Summary of density of states near the Fermi level and work function for films with (101) faces

Listed here are 10 films with (101) faces with their density of states near the Fermi level and work function, all calculated at the LDA level using SIESTA. Before the calculations, the structures were relaxed using PBE.

| crystal | crystal structure | film | DOS within 0.2 eV of the Fermi level (states/eV per atom) | work function (eV) |
|---|---|---|---|---|
| Ni2Pd(101) | I4/mmm | 10.3 Å | 1.916 | 4.752 |
| Co2Pt3Rh(101) | P4/mmm | 10.6 Å | 1.563 | 5.029 |
| Co2B(101) | I4/mcm | 4.8 Å | 1.325 | 4.851 |
| BaCo2As2(101) | I4/mmm | 3.8 Å | 1.022 | 4.279 |
| FeNi(101) | P4/mmm | 8.2 Å | 0.960 | 5.040 |
| SrFe2As2(101) | I4/mmm | 7.5 Å | 0.911 | 3.998 |
| Ta2Si(101) | I4/mcm | 5.9 Å | 0.874 | 3.913 |
| Ni2B(101) | I4/mcm | 6.5 Å | 0.678 | 4.878 |
| Ca3Cu2Cl2O4(101) | I4/mmm | 7.6 Å | 0.434 | 5.572 |
| AlPt(101) | P4/mmm | 12.8 Å | 0.281 | 4.979 |

Knowing the density of states near the Fermi level of a crystal here says little about its work function. The density of states near the Fermi level ranges from 0.281 states/eV per atom for AlPt(101) to 1.916 states/eV per atom for Ni2Pd(101).